This section reports mean nearest-neighbour distance and effective electron mass of 11 crystals that contain selenium, computed with r2SCAN in VASP.

| crystal | structure | mean nearest-neighbour distance (Å) | electron mass (mₑ) |
|---|---|---|---|
| HfCu2HgSeS3 | Cm | 2.37 | 0.5 |
| Pb2SeS | P4/nmm | 2.99 | 0.2 |
| Cd4HgTe3Se2 | Imm2 | 2.76 | 0.1 |
| RhIr3Sb4Se4 | R3 | 2.58 | 0.4 |
| Sb2TeSeS | Cc | 2.59 | 0.3 |
| ZrSnSe4 | I-4 | 2.55 | 0.7 |
| NaIn2AgSe4 | I-4 | 2.64 | 0.1 |
| Tl2SeS | Ima2 | 2.82 | 0.3 |
| Ge4Sn3Te6Se | Cm | 2.84 | 0.2 |
| VCu3SeS3 | R3m | 2.25 | 1.8 |
| Zr3HfSe8 | P-43m | 2.67 | 0.4 |

The effective electron mass and the mean nearest-neighbour distance broadly move in opposite directions: a larger effective electron mass usually comes with a smaller mean nearest-neighbour distance. A counterexample is Tl2SeS against NaIn2AgSe4: its effective electron mass is larger (0.3 mₑ against 0.1 mₑ), but its mean nearest-neighbour distance of 2.82 Å is larger than the 2.64 Å of NaIn2AgSe4.

It is not shown here that all of these crystals are obtainable. Several may exist only on paper.